We ran PBEsol in VASP on 13 point defects in crystals that contain copper. What came out is the defect formation energy and outward shift of the neighbours you see in the table.

| crystal | crystal structure | defect | defect formation energy (eV) | mean outward shift of neighbours (Å) |
|---|---|---|---|---|
| Ba2LaTlCu2O7 | Pmm2 | O vacancy (site 1 of 4), cell of 25 atoms | 2.869 | 0.02 |
| Al4CuRu | P4/mmm | Al vacancy, cell of 23 atoms | 1.624 | -0.08 |
| Na2TiCuS4 | P-6m2 | Cu vacancy, cell of 31 atoms | 0.702 | 0.16 |
| Y2CuAuSb4 | P-4m2 | Y-on-Cu antisite, cell of 32 atoms | -0.566 | 0.09 |
| Mg6CuSb | Amm2 | Cu vacancy, cell of 31 atoms | 0.291 | 0.02 |
| Al5Ni4Cu | P4/m | Ni vacancy, cell of 29 atoms | 1.153 | -0.06 |
| Al3CoCuIr | P4mm | Co-on-Al antisite (next to 6 Al, 4 Co and 4 Ir), cell of 24 atoms | 2.036 | -0.01 |
| Cu | hcp | Cu vacancy, cell of 35 atoms | 1.119 | -0.03 |
| MnAlCu2 | Heusler | Al-on-Cu antisite, cell of 32 atoms | 0.274 | 0.06 |
| Al6CuRu5 | Cmmm | Al vacancy (next to 6 Al and 8 Ru), cell of 23 atoms | 4.662 | -0.03 |
| Cu6PtRh | P-6m2 | Rh-on-Cu antisite (site 1 of 2), cell of 24 atoms | 0.464 | 0.02 |
| CeCu2Si2 | I4/mmm | Cu-on-Ce antisite, cell of 25 atoms | 4.161 | -0.01 |
| MgCuPI | Pmm2 | P vacancy, cell of 31 atoms | 0.279 | 1.08 |

Which crystal has the largest outward shift of the neighbours? That's the P vacancy in MgCuPI, at 1.08 Å. The smallest belongs to the Al vacancy in Al4CuRu, at -0.08 Å. The outward shift of the neighbours and the defect formation energy mostly pull in opposite directions. The crystals with the larger outward shift of the neighbours tend to have the lower defect formation energy.

But look at the O vacancy in Ba2LaTlCu2O7 and the Cu vacancy in Cu. The O vacancy in Ba2LaTlCu2O7 has the larger outward shift of the neighbours, 0.02 Å against -0.03 Å. Yet its defect formation energy is higher: 2.869 eV against 1.119 eV. Put the Cu-on-Ce antisite in CeCu2Si2 and the Ni vacancy in Al5Ni4Cu side by side as well. Outward shift of the neighbours: -0.01 Å for the Cu-on-Ce antisite in CeCu2Si2, -0.06 Å for the Ni vacancy in Al5Ni4Cu. So the Cu-on-Ce antisite in CeCu2Si2 is the one with the larger outward shift of the neighbours. Defect formation energy: 4.161 eV for the Cu-on-Ce antisite in CeCu2Si2, 1.153 eV for the Ni vacancy in Al5Ni4Cu. Here the defect formation energy of the Cu-on-Ce antisite in CeCu2Si2 is the higher one.

A note on the defects. They are neutral. The energies refer to exchange of atoms with the pure elements.